# Calculated density and volume per atom of crystals that contain nitrogen

For 11 crystals that contain nitrogen, we report the density and volume per atom as obtained from calculations with PET-OMAD-S+D3(BJ), run in UPET 0.3.1. No calculation is needed for the mean atomic mass, which is obtained from the composition given by the formula. The calculations say nothing about whether each of these crystals can be made, and a number of them exist only on paper.

| crystal | structure | density (g/cm³) | volume per atom (Å³) | mean atomic mass (u) |
|---|---|---|---|---|
| Al3InAs2N2 | C2 | 4.8 | 16.24 | 46.70 |
| YSc6N7 | R-3m | 4.8 | 11.29 | 32.62 |
| GaB3N4 | Imm2 | 3.2 | 10.35 | 19.77 |
| AlGaIn4N6 | Pc | 6.5 | 13.70 | 53.34 |
| ScAlGa2N4 | Pm | 4.8 | 11.57 | 33.43 |
| B4PN3 | R-3m | 2.3 | 10.58 | 14.53 |
| YSc5GaN7 | Cm | 5.1 | 11.12 | 34.39 |
| AlGa2B3N6 | P-6 | 3.3 | 11.76 | 23.57 |
| AlGa2N3 | P6_3mc | 5.3 | 10.89 | 34.74 |
| YIn2N3 | P-3m1 | 7.8 | 12.81 | 60.09 |
| MgGeN2 | R3m | 4.4 | 11.72 | 31.24 |

Of all entries, YIn2N3 has the highest density, at 7.8 g/cm³, while B4PN3 has the lowest density, at 2.3 g/cm³. In general, the mean atomic mass follows the density: where the density is higher, the mean atomic mass is usually higher too. An example that runs the other way is YSc5GaN7, whose density of 5.1 g/cm³ is higher than the 4.8 g/cm³ of Al3InAs2N2, while its mean atomic mass, 34.39 u, is lower than the 46.70 u found for Al3InAs2N2. The lower density of Al3InAs2N2 despite its heavier atoms comes down to the space they occupy. Each atom of Al3InAs2N2 has 16.24 Å³ of volume, compared with 11.12 Å³ for YSc5GaN7, and because density is mean atomic mass over volume per atom, the extra room outweighs the extra mass. For the 3 crystals that contain boron, the mean density comes to 2.9 g/cm³, against 5.4 g/cm³ for the other entries.